Band gap and volume per atom for a set of crystals that contain oxygen

For 7 crystals that contain oxygen, the band gap and volume per atom were calculated with HSE06, using the unnamed code. The values are given in the table below. It should be noted that the mean atomic mass is taken from the formula rather than from the calculations.

| crystal | structure | mean atomic mass (u) | band gap (eV) | volume per atom (Å³) |
|---|---|---|---|---|
| Sn4C3O | R-3m | 65.9 | 0.00 | 13.9 |
| YCuO2 | P6_3/mmc | 46.1 | 3.96 | 15.3 |
| Sr2PdO3 | Immm | 54.9 | 2.07 | 15.0 |
| NiO | P4_2/mmc | 37.3 | 2.31 | 9.7 |
| TiSnO4 | I-4m2 | 38.4 | 4.01 | 12.5 |
| GeO2 | P4_12_12 | 34.9 | 5.50 | 15.6 |
| AlWO4 | Cmmm | 45.8 | 0.00 | 9.8 |

A similar mean atomic mass does not imply a similar band gap: YCuO2 and AlWO4, at 46.1 u and 45.8 u, have a band gap of 3.96 eV and 0.00 eV respectively. Crystals with a higher mean atomic mass mostly have a smaller band gap. An exception is found in Sr2PdO3 and AlWO4: Sr2PdO3 has the higher mean atomic mass of the two (54.9 u against 45.8 u), yet its band gap is larger than that of AlWO4 (2.07 eV against 0.00 eV).